So we have 11 tellurium vacancies in crystals that contain sulfur. For each, the table shows the gap between filled and empty levels and outward shift of the neighbours, calculated with PBEsol. The code was the unnamed code.

| crystal | crystal structure | defect | gap between filled and empty levels (eV) | mean outward shift of neighbours (Å) |
|---|---|---|---|---|
| Sn2TeS3 | R-3m | Te vacancy, cell of 23 atoms | 0.13 | 0.08 |
| MgZn3TeS3 | P3m1 | Te vacancy, cell of 31 atoms | 0.76 | -0.32 |
| Pb8Te4Se3S | C2/m | Te vacancy (site 1 of 2), cell of 31 atoms | 0.02 | -0.12 |
| MgZn5Te3S3 | Pm | Te vacancy (site 2 of 3), cell of 23 atoms | 1.14 | -0.08 |
| Pb4TeS3 | Amm2 | Te vacancy, cell of 31 atoms | 0.00 | -0.17 |
| Mg2TeS | P3m1 | Te vacancy, cell of 35 atoms | 1.35 | -0.17 |
| Cd3Hg3Te5S | Cm | Te vacancy (site 3 of 5), cell of 35 atoms | 0.37 | -0.14 |
| Zn3Cd2Te2S3 | R3m | Te vacancy (site 2 of 2), cell of 29 atoms | 0.72 | -0.24 |
| Mg3Cd3Te2S4 | Pm | Te vacancy (site 1 of 2), cell of 47 atoms | 1.16 | -0.32 |
| Ge2TeS | Cm | Te vacancy, −2% biaxial strain in the (100) plane, cell of 35 atoms | 0.00 | -0.34 |
| Sn3Te2S | P-3m1 | Te vacancy, cell of 23 atoms | 0.00 | -0.14 |

The outward shift of the neighbours doesn't tell you much about the gap between filled and empty levels here. They aren't related in any clear way. The outward shift of the neighbours runs from -0.34 Å for the Te vacancy in Ge2TeS up to 0.08 Å for the Te vacancy in Sn2TeS3.